For 8 crystals that contain arsenic, the table reports the elastic constant C33, estimated Vickers hardness and Poisson's ratio. All entries come from PBEsol+D3(BJ) calculations that we run in SIESTA 5.4.2.

| crystal | C33 (GPa) | estimated Vickers hardness (GPa) | Poisson's ratio |
|---|---|---|---|
| Ga2AsP (P-4m2) | 121.08 | 7.1 | 0.2478 |
| Ga3As2P (P3m1) | 154.93 | 6.9 | 0.2499 |
| GaAs (wurtzite) | 156.54 | 6.4 | 0.2531 |
| Ga2AsP (P3m1) | 175.12 | 7.0 | 0.2547 |
| Al5As2P3 (I-4m2) | 119.86 | 6.5 | 0.2794 |
| AlInAs2 (P3m1) | 135.24 | 4.7 | 0.2988 |
| In2AsP (P-4m2) | 88.31 | 4.4 | 0.3016 |
| InAs (wurtzite) | 113.28 | 3.8 | 0.3130 |

A higher estimated Vickers hardness mostly goes with a lower Poisson's ratio in this set. Compared with Ga3As2P, Ga2AsP (P3m1) has a higher estimated Vickers hardness (7.0 GPa against 6.9 GPa), yet a higher Poisson's ratio (0.2547 against 0.2499), contrary to the trend. We split the table into the 3 crystals that contain indium and the others. Their mean Poisson's ratio is 0.3045 and 0.2570, respectively. The Poisson's ratio ranges from 0.2478 for Ga2AsP (P-4m2) to 0.3130 for InAs.